**Crystals of two elements: density of states near the Fermi level, formation energy and mean nearest-neighbour distance**

The following table gives the density of states near the Fermi level, formation energy and mean nearest-neighbour distance of 7 crystals of two elements, as calculated with PBEsol in VASP.

```
crystal     structure  DOS within 0.2 eV of the Fermi level (states/eV per atom)  formation energy (eV/atom)  mean nearest-neighbour distance (Å)
Fe2Ni            Cmme                                                       1.08                      0.0222                                2.397
Ga2Au    antifluorite                                                       0.30                     -0.2502                                2.635
SnAs      zinc blende                                                       0.96                      0.1648                                2.746
AgW         CsCl type                                                       1.22                      1.1435                                2.750
Ga7Mo           Fm-3m                                                       0.70                      0.0719                                2.823
In4Ag            C2/m                                                       0.40                      0.0166                                3.057
MgBi2            Cmcm                                                       0.53                     -0.0818                                3.129
```

The formation energy was highest for AgW, at 1.1435 eV/atom, and lowest for Ga2Au, at -0.2502 eV/atom. On the whole, the density of states near the Fermi level increased with the formation energy, so that crystals with a higher formation energy mostly had a higher density of states near the Fermi level. An exception to this tendency was SnAs: its formation energy was higher than that of Fe2Ni (0.1648 eV/atom against 0.0222 eV/atom), yet its density of states near the Fermi level was lower (0.96 states/eV per atom against 1.08 states/eV per atom).